Computed effective hole mass and effective electron mass for crystals of four elements

Calculated values of effective hole mass and effective electron mass for 16 crystals of four elements are collected in the table. The calculations used MS2 in VASP. The crystal structures were relaxed beforehand with another method, r2SCAN. Only the formula is needed for the mean atomic mass, so this column is not a calculated result. Caution: some of these crystals exist only on paper, and calculations like these cannot tell whether all of them can be made.

| crystal | structure | hole mass (mₑ) | mean atomic mass (u) | electron mass (mₑ) |
|---|---|---|---|---|
| AlGaIn6N8 | Cm | 0.135 | 56.11 | 0.044 |
| CsSnIBr2 | P4/mmm | 0.045 | 107.67 | 0.070 |
| Cd6Te4SeS | C222 | 0.199 | 107.99 | 0.083 |
| Zn6Te4SeS | C222 | 0.234 | 84.48 | 0.116 |
| Cd12TeSeS10 | P1 | 0.404 | 78.17 | 0.136 |
| AlGa2In2P5 | C222 | 0.260 | 55.09 | 0.202 |
| Mg2GeSnS6 | R3 | 0.780 | 43.23 | 0.206 |
| RbSn2Sb3O12 | R-3 | 6.237 | 48.90 | 0.379 |
| AlAgSnTe4 | I-4 | 0.259 | 109.14 | 0.398 |
| LaTiNO2 | Pmma | 0.491 | 46.56 | 0.483 |
| ZrHf2GeO8 | C2/m | 2.043 | 54.07 | 0.625 |
| RbSn2N3O12 | R-3 | 2.793 | 30.94 | 0.682 |
| Ag2SbPS6 | Cm | 1.761 | 56.08 | 0.761 |
| Mg2PbSe2S | Cmc2_1 | 1.209 | 74.30 | 0.959 |
| ZrHfTi2O8 | Pm | 1.895 | 41.12 | 1.372 |
| K2VAgS4 | Fddd | 1.259 | 45.66 | 5.960 |

Crystals with a larger effective electron mass mostly have a larger effective hole mass as well, though not without exceptions. Against the trend, the effective hole mass of Mg2PbSe2S (1.209 mₑ) is smaller than that of RbSn2Sb3O12 (6.237 mₑ), even though the effective electron mass of Mg2PbSe2S is larger, 0.959 mₑ against 0.379 mₑ.